A table of crystals that contain aluminium and their Debye temperature, density and elastic constant C33

We calculated the Debye temperature, density and elastic constant C33 for 17 crystals that contain aluminium with GFN1-xTB in tblite, and the results are listed below. The mean atomic mass is worked out from the formula, not from the calculations.

```
crystal             mean atomic mass (u)  elastic Debye temperature (K)  density (g/cm³)  C33 (GPa)
Al3In2As3P2 (R3m)                   59.7                          218.2             4.25        115
AlGa2As3 (P3m1)                     65.2                          286.4             4.66        106
AlGa7As6N2 (R3)                     62.0                          308.0             5.47        104
Al2Ga4SbAs5 (P3m1)                  69.1                          232.8             4.77        122
Al2GaAs3 (P3m1)                     58.1                          304.0             4.30        114
Al2AsP (P-4m2)                      40.0                          393.0             3.09         98
Al5As4P (R3m)                       46.6                          343.2             3.58        123
AlGa2As2P (P3m1)                    57.9                          319.3             4.23        104
Al3Ga4As6P (I-4m2)                  60.0                          309.7             4.36         86
Al3As2P (P3m1)                      43.6                          363.2             3.37        126
AlIn2P3 (I-4m2)                     58.3                          305.1             3.94         89
AlAs (wurtzite)                     51.0                          316.9             3.90        134
AlIn4P5 (R3m)                       64.1                          286.2             4.19        117
Al2Ga5As6P (R3m)                    63.1                          294.0             4.52         94
Al2AsP (I-42d)                      40.0                          395.2             3.09         97
Al2GaIn3P6 (P3m1)                   54.5                          325.9             3.77        131
AlGa2P3 (I-4m2)                     43.2                          403.2             3.25        104
```

- Of all the crystals in the table, AlGa2P3 has the highest Debye temperature, 403.2 K, and Al3In2As3P2 has the lowest, 218.2 K.
- Crystals with a higher Debye temperature mostly have a lower mean atomic mass.
- The trend is not followed by AlGa2As3 and Al3In2As3P2. The Debye temperature of AlGa2As3 is higher (286.4 K, against 218.2 K for Al3In2As3P2), while the mean atomic mass of AlGa2As3, at 65.2 u, is higher than the 59.7 u of Al3In2As3P2.
- Likewise, Al3Ga4As6P has a higher Debye temperature than Al2GaAs3 (309.7 K and 304.0 K), and still its mean atomic mass (60.0 u) is higher than that of Al2GaAs3 (58.1 u).